# Computed estimated Vickers hardness, elastic constant C11 and Poisson's ratio for a set of crystals that contain antimony

Calculations with PBEsol in VASP 6.6.1 provide the estimated Vickers hardness, elastic constant C11 and Poisson's ratio of 12 crystals that contain antimony, which are set out in the table below.

```
crystal      structure  estimated Vickers hardness (GPa)  C11 (GPa)  Poisson's ratio
GaIn2Sb3          P3m1                                 3         78             0.28
In4SbAs3          P3m1                                 3         83             0.31
AlIn2Sb2P         P3m1                                 3         82             0.30
In6Sb2AsP3        P3m1                                 4         89             0.31
AlIn3Sb3P          R3m                                 4         86             0.29
Al2GaInSb4         R3m                                 4         89             0.28
Al2InSb2As       I-4m2                                 4         98             0.28
Al2Ga2SbAs3       P3m1                                 5        115             0.27
Al4SbAs2P         P3m1                                 5        121             0.28
Ga5SbAs2P2       I-4m2                                 7        137             0.25
B4Sb2AsP         I-42m                                16        234             0.17
B3SbAsP           P3m1                                17        292             0.17
```

Within this set, B3SbAsP has the highest elastic constant C11, at 292 GPa, whereas GaIn2Sb3 has the lowest elastic constant C11, at 78 GPa. There is a general tendency for the elastic constant C11 to increase along with the estimated Vickers hardness: a higher estimated Vickers hardness usually goes together with a higher elastic constant C11. Taken as a group, the 7 crystals that contain indium show a mean elastic constant C11 of 86 GPa, compared with 180 GPa for the others.

Whether all of these crystals can be prepared is not something these calculations reveal, and several of them exist so far only on paper.